**On the band gap and electron affinity of films with (10-10) faces**

The following table gives the calculated band gap and electron affinity of 12 films with (10-10) faces. The calculations were carried out with HSE06@PBE in GPAW 26.7.0. Relaxation of the crystal structures had been carried out with PBE before the present calculations were made.

| crystal | crystal structure | film | band gap (eV) | electron affinity (eV) |
|---|---|---|---|---|
| LuF3(10-10) | P-3m1 | 10.1 Å | 9.204 | 1.9 |
| Rb2SnF6(10-10) | P-3m1 | 21.4 Å | 7.536 | 1.7 |
| SiO2(10-10) | R32 | 9.3 Å | 5.646 | 3.7 |
| BN(10-10) | wurtzite | 6.6 Å | 5.481 | 1.1 |
| ZnS(10-10) | P6_3mc | 6.7 Å | 3.281 | 3.5 |
| SiGe(10-10) | R-3m | 3.4 Å, H-capped | 3.068 | 2.6 |
| Al5InN6(10-10) | P31m | 4.8 Å | 2.827 | 3.6 |
| ZnSe(10-10) | wurtzite | 14.0 Å | 2.474 | 3.9 |
| Ga5InAs3P3(10-10) | P31m | 18.1 Å | 1.588 | 3.7 |
| InP(10-10) | wurtzite | 14.6 Å | 1.425 | 4.1 |
| GaAs(10-10) | wurtzite | 10.6 Å | 1.419 | 3.9 |
| BP(10-10) | wurtzite | 11.1 Å | 1.314 | 4.1 |

At one end of the range lies LuF3(10-10), with a band gap of 9.204 eV, and at the other end lies BP(10-10), with a band gap of 1.314 eV. The electron affinity tends to be smaller where the band gap is larger. Comparison of SiO2(10-10) with SiGe(10-10) shows a departure from this pattern. The band gap of SiO2(10-10) is larger (5.646 eV compared with 3.068 eV), whereas its electron affinity is larger (3.7 eV compared with 2.6 eV). A mean band gap of 1.442 eV is obtained for the 3 crystals that contain phosphorus, as compared with 4.548 eV for the others.